### Results for crystals that contain barium: Young's modulus and longitudinal speed of sound

For 8 crystals that contain barium I calculated the Young's modulus and longitudinal speed of sound with MACE-MPA-0, using MACE. The results are in the table.

| crystal | structure | Young's modulus (GPa) | longitudinal speed of sound (km/s) |
|---|---|---|---|
| Ba2ZrTaO6 | Fm-3m | 192 | 5.850 |
| Ba2AlOsO6 | Fm-3m | 192 | 5.765 |
| Ba2TaIrO6 | P4/mmm | 189 | 5.399 |
| BaSrCuO3 | Pmmn | 119 | 5.124 |
| BaF2 | fluorite | 60 | 4.297 |
| BaIn2SbP | P6_3mc | 49 | 3.472 |
| Ba2ScNbSe6 | Fm-3m | 40 | 3.563 |
| BaLi9Co2 | P6/mmm | 26 | 3.734 |

There was a general tendency for a higher longitudinal speed of sound to go with a higher Young's modulus. BaLi9Co2 and BaIn2SbP did not fit this. The longitudinal speed of sound of BaLi9Co2 was higher (3.734 km/s against 3.472 km/s), but its Young's modulus was lower, 26 GPa against 49 GPa. Taking only the 4 crystals that contain oxygen, I got a mean Young's modulus of 173 GPa. The others gave a mean of 44 GPa.

Whether all of these crystals can be made was not something the calculations could show, and a few exist only on paper.